**Table of volume per atom and density for crystals of two elements**

The table below lists the volume per atom and density of 17 crystals of two elements, calculated with PBEsol+D3(BJ)+ATM in GPAW. The column for mean atomic mass needs no calculation, since it follows from the chemical formula.

| crystal | volume per atom (Å³) | density (g/cm³) | mean atomic mass (u) |
|---|---|---|---|
| Li2S (antifluorite) | 14.4 | 1.8 | 15.3 |
| MgS3 (Pmm2) | 17.5 | 2.9 | 30.1 |
| MgO2 (R-3m) | 9.9 | 3.2 | 18.8 |
| MgBr2 (CdI2 type) | 25.1 | 4.1 | 61.4 |
| TiC (rock salt) | 9.7 | 5.1 | 29.9 |
| TiSe (P4/nmm) | 19.8 | 5.3 | 63.4 |
| ZnO (wurtzite) | 11.6 | 5.8 | 40.7 |
| TiCo (CsCl type) | 12.3 | 7.2 | 53.4 |
| PbF2 (fluorite) | 16.5 | 8.2 | 81.7 |
| Fe3Ge (Cu3Au type) | 11.4 | 8.7 | 60.0 |
| BiO (R3m) | 20.4 | 9.2 | 112.5 |
| PdTe (NiAs type) | 20.3 | 9.6 | 117.0 |
| PtSe2 (CdI2 type) | 18.9 | 10.3 | 117.7 |
| IrSn2 (fluorite) | 20.6 | 11.5 | 143.2 |
| TiAu (WC type) | 16.1 | 12.6 | 122.4 |
| HfN (NiAs type) | 11.2 | 14.2 | 96.2 |
| NiPt3 (Cu3Au type) | 13.8 | 19.4 | 161.0 |

In general, the density tends to be higher where the mean atomic mass is higher, though not in every case. MgBr2 goes against this trend. Its mean atomic mass is higher than that of ZnO, 61.4 u against 40.7 u. Yet its density is lower, 4.1 g/cm³ against 5.8 g/cm³.

Although its atoms are heavier, MgBr2 is the less dense of the two because they take up more room, 25.1 Å³ per atom against 11.6 Å³ for ZnO. Density is the mean atomic mass divided by the volume per atom, so the larger volume accounts for the result. PtSe2 and HfN form a further exception. The mean atomic mass of PtSe2 is higher (117.7 u versus 96.2 u), while its density (10.3 g/cm³) is lower than that of HfN (14.2 g/cm³). Each atom of PtSe2 takes up more room than one of HfN (18.9 Å³ against 11.2 Å³). Because density is mean atomic mass over volume per atom, this explains why PtSe2 is less dense despite its heavier atoms. Of all entries, Li2S has the lowest density at 1.8 g/cm³, and NiPt3 the highest at 19.4 g/cm³. For the 3 crystals in the table that contain magnesium, the mean density comes to 3.4 g/cm³. The remaining crystals have a mean of 9.2 g/cm³.